# Calculated minimum direct gaps of crystals that contain zinc

The minimum direct gaps of 16 crystals that contain zinc were computed with HSE06@PBE in GPAW. The table collects the results. All structures were first relaxed with r2SCAN. The mean atomic mass follows directly from the formula and was not calculated. Some of these crystals exist only on paper. The calculations do not show whether all of them can be made.

| crystal | minimum direct gap (eV) | mean atomic mass (u) |
|---|---|---|
| Zn2CdHgTe4 (Cm) | 1.10 | 119 |
| ZnCd2Te2Se (Imm2) | 1.29 | 104 |
| Zn4Te3Se (I-42m) | 2.01 | 90 |
| ZnIn2Se4 (I-42m) | 1.68 | 87 |
| ZnCdSe2 (Pmc2_1) | 1.71 | 84 |
| ZnCdSeS (Pm) | 1.84 | 72 |
| ZnSe (P6_3mc) | 2.33 | 72 |
| MgZnSe2 (Cm) | 2.94 | 62 |
| Ca3Zn2CdSe3S3 (P31m) | 2.42 | 58 |
| Zn6TeS5 (C2) | 2.68 | 57 |
| Zn6WMoN8 (Pm) | 3.97 | 49 |
| CaMg2ZnCd2S6 (Cm) | 3.10 | 48 |
| ZnSnO3 (R3c) | 3.13 | 46 |
| Zn2AlInO5 (P6_3/mmc) | 3.47 | 39 |
| ZnAl2S4 (I-4) | 4.33 | 35 |
| Ca2ZnN2 (I4/mmm) | 1.98 | 35 |

In general, a higher mean atomic mass goes with a smaller minimum direct gap, with some exceptions. MgZnSe2 and Ca2ZnN2 go against this tendency. The mean atomic mass of MgZnSe2 is higher (62 u against 35 u), yet its minimum direct gap is larger (2.94 eV against 1.98 eV). For the 4 crystals that contain tellurium, the mean minimum direct gap is 1.77 eV, against 2.74 eV for the rest. ZnAl2S4 has the largest minimum direct gap, at 4.33 eV, and Zn2CdHgTe4 the smallest, at 1.10 eV.